**Table of band gap, elastic constant C13, elastic constant C33 and density for crystals that contain gallium**

Here are 12 crystals that contain gallium with their band gap, elastic constant C13, elastic constant C33 and density, calculated with LDA using SIESTA 5.4.2.

```
crystal,structure,band gap (eV),C13 (GPa),C33 (GPa),density (g/cm³)
GaCuO2,P6_3/mmc,1.2,114,524.8,6.461
ScGaN2,P4/mmm,0.0,135,373.6,5.771
GaPb2SbO6,P4/mmm,0.4,105,285.3,9.427
YGaN2,P-4m2,0.4,123,178.3,5.444
AlGaS3,R32,1.2,61,176.4,3.693
Ga3As2P,I-4m2,0.9,56,123.4,5.015
GaInSb2,R3m,0.0,29,96.0,5.713
Ga2InSb3,P3m1,0.0,31,95.3,5.697
GaAuTe2,I-42d,0.0,53,72.7,7.426
GaSbAs2,P3m1,0.0,20,54.2,5.163
GaS,R-3m,1.5,12,41.9,4.050
NaGaSe2,I-42d,1.7,30,26.8,4.130
```

Crystals with a higher elastic constant C13 mostly have a higher elastic constant C33 as well, though not in every case. Against this, GaAuTe2 has a higher elastic constant C13 than GaInSb2 (53 GPa against 29 GPa), while its elastic constant C33 is lower: 72.7 GPa against 96.0 GPa.

Likewise, NaGaSe2 has a higher elastic constant C13 than GaSbAs2, 30 GPa against 20 GPa, but a lower elastic constant C33, 26.8 GPa against 54.2 GPa. Looking at elastic constant C13, ScGaN2 comes out highest at 135 GPa and GaS lowest at 12 GPa.